**Volume per atom and c-axis lattice thermal conductivity at 300 K computed for crystals that contain sulfur**

Below you will find 15 crystals that contain sulfur, each with its volume per atom and c-axis lattice thermal conductivity at 300 K as calculated in VASP 6.6.1 with rev-vdW-DF2.

```
crystal    structure  volume per atom (Å³)  c-axis lattice thermal conductivity at 300 K (W/(m K))
ZrS2       CdI2 type                22.382                                                    3.80
WS2         P6_3/mmc                17.982                                                    3.53
HfS2       CdI2 type                21.960                                                    3.27
ZrHf2S6        P-31m                22.095                                                    2.54
AlS             R-3m                21.860                                                    2.49
GaS             R-3m                21.843                                                    2.39
Zr2HfS6        P-31m                22.239                                                    2.15
InS             R-3m                26.749                                                    1.95
Ga2SeS           R3m                23.268                                                    1.84
SnS2          P6_3mc                23.051                                                    1.77
In2SeS           R3m                28.162                                                    1.57
ZrHfS4         P-3m1                22.177                                                    1.31
HfSeS           P3m1                23.381                                                    1.19
HfSnSe2S2      P-3m1                23.852                                                    0.89
BiSCl         P6_3mc                28.013                                                    0.71
```

The c-axis lattice thermal conductivity at 300 K and the volume per atom mostly move in opposite directions here, with a higher c-axis lattice thermal conductivity at 300 K usually meaning a smaller volume per atom. The tendency does not hold for ZrS2 and GaS. Although ZrS2 has a higher c-axis lattice thermal conductivity at 300 K (3.80 W/(m K) against 2.39 W/(m K)), its volume per atom (22.382 Å³) is larger than that of GaS (21.843 Å³).

Likewise, InS has a higher c-axis lattice thermal conductivity at 300 K than ZrHfS4 (1.95 W/(m K) and 1.31 W/(m K)), but the volume per atom of InS is larger than that of ZrHfS4, with 26.749 Å³ against 22.177 Å³. Look at AlS 2.49 W/(m K), GaS 2.39 W/(m K), InS 1.95 W/(m K), where just one element goes down the periodic table within its group. The c-axis lattice thermal conductivity at 300 K decreases throughout.